**Calculated Grüneisen parameter, Young's modulus and heat capacity at 300 K of crystals of three elements**

We start with 14 crystals of three elements. Their Grüneisen parameter, Young's modulus and heat capacity at 300 K were calculated with PBEsol in VASP, and the table shows the results. Unlike the other columns, the mean atomic mass needs no calculation of this kind, since it is fixed by the formula.

\begin{tabular}{lrrrr}
\hline
crystal & Grüneisen parameter at 300 K & Young's modulus (GPa) & isobaric heat capacity at 300 K (J/(K·mol of atoms)) & mean atomic mass (u) \\
\hline
LaRh2Si2 (I4/mmm) & 1.58 & 215.23 & 23.1 & 80.18 \\
ScAl3N4 (Pm-3m) & 2.00 & 461.34 & 18.0 & 22.74 \\
BaCa3S4 (Pm-3m) & 1.60 & 86.66 & 24.0 & 48.23 \\
ZnHg3Te4 (P-43m) & 0.72 & 41.64 & 24.5 & 147.19 \\
MgZnF4 (I4\_1md) & 0.90 & 111.88 & 21.2 & 27.61 \\
GaAgO2 (R-3m) & 1.41 & 132.88 & 20.2 & 52.40 \\
SrAl2H2 (P-3m1) & 1.25 & 91.86 & 17.3 & 28.72 \\
Zn2AgAu (Heusler) & 3.00 & 74.25 & 25.8 & 108.90 \\
BaZrO3 (I4/mcm) & 1.77 & 201.42 & 21.2 & 55.31 \\
CdHg3Te4 (P-43m) & 0.59 & 37.38 & 24.5 & 153.07 \\
GaAl3N4 (I-42m) & 0.76 & 290.48 & 15.9 & 25.84 \\
Al6As5N (P31m) & 0.54 & 110.30 & 21.3 & 45.88 \\
RbTlO2 (R-3m) & 1.65 & 80.02 & 23.0 & 80.46 \\
MgZnO2 (Cm) & 0.61 & 115.84 & 19.2 & 30.42 \\
\hline
\end{tabular}

The mean atomic mass follows the heat capacity at 300 K fairly well here. In most pairs of crystals, the one with the higher heat capacity at 300 K also has the higher mean atomic mass. BaCa3S4 and BaZrO3 are an example that does not fit. Although the heat capacity at 300 K of BaCa3S4 is higher (24.0 J/(K·mol of atoms), versus 21.2 J/(K·mol of atoms) for BaZrO3), its mean atomic mass is lower (48.23 u, versus 55.31 u). Zn2AgAu stands out with the highest heat capacity at 300 K in the table (25.8 J/(K·mol of atoms)), while the lowest heat capacity at 300 K belongs to GaAl3N4 (15.9 J/(K·mol of atoms)).